For 10 sheets that contain tin, energy above the bulk and minimum direct gap as calculated with PBE+D3(BJ) using VASP 6.6.1.

| crystal | form | energy above the bulk (J/m²) | minimum direct gap (eV) |
|---|---|---|---|
| Zr2TiSnN4Cl4 | 3 layers | 0.25 | 1.30 |
| HfSn2Se2S4 | 2 layers | 0.36 | 1.07 |
| HfSn3Se4S4 | 2 layers | 0.37 | 0.86 |
| Ti2Sn3S10 | single layer | 0.37 | 0.89 |
| HfSnSe4 | single layer | 0.38 | 1.05 |
| ZrTi2SnS8 | single layer | 0.41 | 0.53 |
| PtSnSe4 | 3 layers | 0.44 | 0.53 |
| BeSnS2 | 2 layers | 0.45 | 2.47 |
| Pt4SnSe10 | single layer | 0.55 | 1.09 |
| CdSn3O4 | single layer | 0.56 | 1.52 |

Energy above the bulk ranges from 0.25 J/m² for Zr2TiSnN4Cl4 to 0.56 J/m² for CdSn3O4. No clear link between minimum direct gap and energy above the bulk appears here. Mean energy above the bulk: 0.34 J/m² for the 3 crystals that contain titanium, 0.44 J/m² for the rest. The minimum direct gap of HfSn2Se2S4 (1.07 eV) is close to that of Pt4SnSe10 (1.09 eV), while their energy above the bulk differs clearly, 0.36 J/m² against 0.55 J/m².